# Calculated mean nearest-neighbour distance and maximum zone-centre phonon frequency without LO shift of crystals that contain palladium

We calculated the mean nearest-neighbour distance and maximum zone-centre phonon frequency without LO shift of 10 crystals that contain palladium. The method was PET-OMat-S, and the program was UPET 0.3.1. The results are in the table.

```
crystal             mean nearest-neighbour distance (Å)  max. phonon at Γ, no LO shift (cm⁻¹)
Cd3Pd3Sb2 (Pm)                                     2.78                                 173.4
PdPt3 (Pmmm)                                       2.80                                 192.1
Al3Pd2 (P-3m1)                                     2.55                                 324.9
Fe3NiPdPt (Pmm2)                                   2.55                                 239.9
Al4CuPd (P4/mmm)                                   2.54                                 335.3
In2Cu3PdSn2 (Pm)                                   2.69                                 193.3
Pd3P (I-4)                                         2.42                                 327.2
Fe2CoNi3Pd2 (Pmm2)                                 2.53                                 257.5
PdPtW6 (P4/mmm)                                    2.82                                 191.7
AuPdBi8 (C222)                                     2.97                                 103.3
```

A higher maximum zone-centre phonon frequency without LO shift generally went with a smaller mean nearest-neighbour distance. This was a tendency, not a strict rule. The tendency failed for PdPt3 and Cd3Pd3Sb2. PdPt3 had a higher maximum zone-centre phonon frequency without LO shift (192.1 cm⁻¹ against 173.4 cm⁻¹). But its mean nearest-neighbour distance of 2.80 Å was larger than the 2.78 Å of Cd3Pd3Sb2. AuPdBi8 had the largest mean nearest-neighbour distance in the table, 2.97 Å. Pd3P had the smallest, 2.42 Å.

These were calculated crystals. The calculations did not show that all can be made, and some exist only on paper.